## Formation energy, density and mean nearest-neighbour distance for a set of crystals of four elements

This table gives the formation energy, density and mean nearest-neighbour distance of 15 crystals of four elements. The figures were calculated, using MACE-MPA-0 within MACE.

| crystal | structure | formation energy (eV/atom) | density (g/cm³) | mean nearest-neighbour distance (Å) |
|---|---|---|---|---|
| Ta2Cr3CN4 | P3m1 | -0.4974 | 10.186 | 2.096 |
| La2TiZnO6 | Fm-3m | -3.0170 | 6.522 | 2.116 |
| Ba2NaReO6 | Fm-3m | -2.4235 | 6.480 | 2.158 |
| Co2Pt2SiGe | P-6m2 | -0.2515 | 12.526 | 2.464 |
| NiPt5SiGe2 | Pm | -0.4531 | 14.920 | 2.431 |
| FeNi2Pd2Pt | C2 | -0.0473 | 11.733 | 2.648 |
| Cu3AsSe2S2 | Cmm2 | -0.1713 | 4.965 | 2.324 |
| Al2Ga4AsP5 | P1 | -0.4754 | 3.647 | 2.390 |
| ZrSiN2O | Cc | -1.7749 | 3.471 | 1.738 |
| TiMoSiC | P6_3mc | -0.5345 | 5.977 | 2.220 |
| Al3InSb2As2 | Amm2 | -0.2459 | 4.390 | 2.574 |
| BaCaRu2O6 | Fm-3m | -1.8189 | 6.157 | 2.167 |
| TaWMoC3 | P3m1 | -0.1086 | 12.818 | 2.147 |
| Ca4RhIrO8 | C2/m | -2.1577 | 5.378 | 2.089 |
| La2MgHfO6 | R3 | -3.5065 | 7.140 | 2.141 |

The largest mean nearest-neighbour distance in the table belongs to FeNi2Pd2Pt, at 2.648 Å, and the smallest to ZrSiN2O, at 1.738 Å. As a general trend, a crystal with a larger mean nearest-neighbour distance tends to have a higher formation energy too. One case running against this is Al2Ga4AsP5, whose mean nearest-neighbour distance (2.390 Å) exceeds that of TaWMoC3 (2.147 Å) while its formation energy (-0.4754 eV/atom) is lower than that of TaWMoC3 (-0.1086 eV/atom).